The table lists 6 films that contain antimony with their work function, mean nearest-neighbour distance and surface energy, calculated with PBEsol in VASP.

```
crystal	crystal structure	film	work function (eV)	mean nearest-neighbour distance (Å)	surface energy (J/m²)
RuSb2(010)	Pnnm	13.3 Å	4.67	2.5847	1.342
La2Sb(100)	I4/mmm	9.1 Å	2.87	3.2192	0.911
SnSb(001)	rock salt	12.2 Å	4.57	2.9534	0.344
BaPtSb(11-20)	P-6m2	11.3 Å	3.57	2.8601	0.812
In3Sb2As(11-20)	P-3m1	8.2 Å	4.64	2.8163	0.544
TaNbSb2(010)	Imm2	3.7 Å	4.87	2.7212	1.495
```

Comparing any two crystals, the one with the larger mean nearest-neighbour distance usually has the smaller work function. For SnSb(001) and BaPtSb(11-20), the mean nearest-neighbour distance is 2.9534 Å and 2.8601 Å, and the work function is 4.57 eV and 3.57 eV. Here the crystal with the larger mean nearest-neighbour distance has the larger work function, against the tendency. La2Sb(100) has the largest mean nearest-neighbour distance in the table, 3.2192 Å, and RuSb2(010) the smallest, 2.5847 Å.